# A table of films with (11-20) faces with their band gap and ionisation energy

We calculated the band gap and ionisation energy of 9 films with (11-20) faces with r2SCAN in GPAW 26.7.0, and the table collects the results.

| crystal | crystal structure | film | band gap (eV) | ionisation energy (eV) |
|---|---|---|---|---|
| In2AsP(11-20) | R3m | 6.3 Å | 0.8 | 5.274 |
| Sn3TeSe2(11-20) | P-3m1 | 8.7 Å | 0.9 | 4.699 |
| CuSiAsS(11-20) | R3m | 3.8 Å | 1.5 | 5.499 |
| Na2PdC2(11-20) | P-3m1 | 4.5 Å | 1.5 | 3.244 |
| Al2InSb3(11-20) | P3m1 | 4.4 Å | 1.7 | 5.282 |
| Pb2TeS(11-20) | R-3m | 4.4 Å | 1.8 | 4.972 |
| Al2SbAs(11-20) | R3m | 4.2 Å | 2.0 | 5.668 |
| CdSe(11-20) | wurtzite | 4.3 Å | 2.5 | 6.163 |
| YAlO3(11-20) | R-3c | 8.0 Å | 4.6 | 6.711 |

Comparing any two crystals, the one with the larger band gap usually has the higher ionisation energy too. The tendency does not hold for Na2PdC2(11-20) and In2AsP(11-20). Although Na2PdC2(11-20) has the larger band gap, 1.5 eV compared with 0.8 eV, its ionisation energy of 3.244 eV is lower than the 5.274 eV of In2AsP(11-20). The highest ionisation energy belongs to YAlO3(11-20), at 6.711 eV. The lowest belongs to Na2PdC2(11-20), at 3.244 eV.